Listed below are the effective hole mass, band gap and effective electron mass of 15 crystals of four elements, as calculated with PBEsol+D3 in SIESTA.

\begin{tabular}{lrrrr}
\hline
crystal & structure & hole mass (mₑ) & band gap (eV) & electron mass (mₑ) \\
\hline
Ga6Sb2AsP3 & P1 & 0.1 & 0.542 & 0.056 \\
MgZnCdS3 & P3m1 & 0.5 & 1.873 & 0.174 \\
MgZn2CdO4 & P1 & 0.6 & 0.819 & 0.180 \\
MgZn2CdO4 & Ima2 & 0.6 & 0.953 & 0.190 \\
Al3InHg2Te8 & C2 & 0.2 & 0.917 & 0.192 \\
AlIn2BN4 & I-4 & 1.1 & 1.571 & 0.215 \\
Mg2Zn3CdO6 & P3m1 & 1.1 & 1.444 & 0.246 \\
CsK3Na4Se4 & P-43m & 2.9 & 1.879 & 0.279 \\
Cs3KNa4Se4 & P-43m & 1.7 & 1.598 & 0.283 \\
Cs2AgSbCl6 & Fm-3m & 0.3 & 1.099 & 0.353 \\
Al3In2As3P2 & R3m & 0.2 & 0.871 & 0.356 \\
Li6HS2I & C2 & 1.1 & 2.872 & 0.426 \\
Si4GeSnN8 & Pm & 1.3 & 2.682 & 0.470 \\
Ca2ZnCl2O2 & I4/mmm & 0.7 & 2.101 & 0.742 \\
K2CaC2O6 & R-3m & 2.1 & 4.335 & 1.276 \\
\hline
\end{tabular}

A broad positive relation between band gap and effective hole mass is seen: the crystals with a larger band gap mostly show a larger effective hole mass. Counter to the trend, MgZnCdS3 shows an effective hole mass of 0.5 mₑ, which is smaller than the 1.1 mₑ found for Mg2Zn3CdO6, even though MgZnCdS3 has the larger band gap (1.873 eV against 1.444 eV). Li6HS2I and CsK3Na4Se4 likewise run counter to the trend, since for Li6HS2I a larger band gap (2.872 eV versus 1.879 eV) is accompanied by a smaller effective hole mass (1.1 mₑ versus 2.9 mₑ). A mean band gap of 2.604 eV is obtained for the 3 crystals that contain potassium, and one of 1.479 eV for the rest. The effective hole mass of MgZnCdS3 is 0.5 mₑ, that of CsK3Na4Se4 is 2.9 mₑ, although their band gaps are close, at 1.873 eV and 1.879 eV. Compared with measurements, band gaps from PBEsol+D3 are usually too small.